MACE calculations at the MACE-MPA-0 level gave the bulk modulus, longitudinal speed of sound, transverse speed of sound and Young's modulus of the 14 crystals that contain magnesium listed here.

```
crystal            bulk modulus (GPa)  longitudinal speed of sound (km/s)  transverse speed of sound (km/s)  Young's modulus (GPa)
MgCr4Te8 (R-3m)                    32                                2.98                               1.6                     38
MgInAgSe3 (Cm)                     42                                3.54                               1.7                     35
MgZnCdHgSe4 (Pm)                   44                                3.49                               1.7                     43
Mg3Cu4O7 (R3m)                    121                                5.93                               2.4                     68
MgCdO2 (R3m)                       96                                5.34                               2.5                     85
MgMoPb2O6 (C2/m)                  130                                5.02                               2.6                    142
Mg3Zn4CdS8 (Pm)                    61                                5.25                               2.6                     61
Mg2Ni (I4/mcm)                     59                                5.25                               2.8                     69
Mg4ZnSe5 (C2/m)                    63                                5.07                               3.0                     98
MgTiZnSnO6 (R3)                   121                                6.11                               3.2                    140
MgZnSnO4 (Imma)                   151                                6.47                               3.3                    156
MgGa4CdO8 (F-43m)                 155                                6.47                               3.3                    164
Mg2GeSnO6 (Cm)                    115                                6.32                               3.3                    133
Mg3ZnSi4N8 (P1)                   170                                9.42                               5.5                    259
```

- Crystals with a higher transverse speed of sound mostly have a higher Young's modulus.
- One exception: Mg4ZnSe5 has a higher transverse speed of sound than MgMoPb2O6 (3.0 km/s against 2.6 km/s), while its Young's modulus is lower (98 GPa against 142 GPa).
- The 3 crystals that contain selenium have a mean transverse speed of sound of 2.1 km/s, the others one of 3.0 km/s.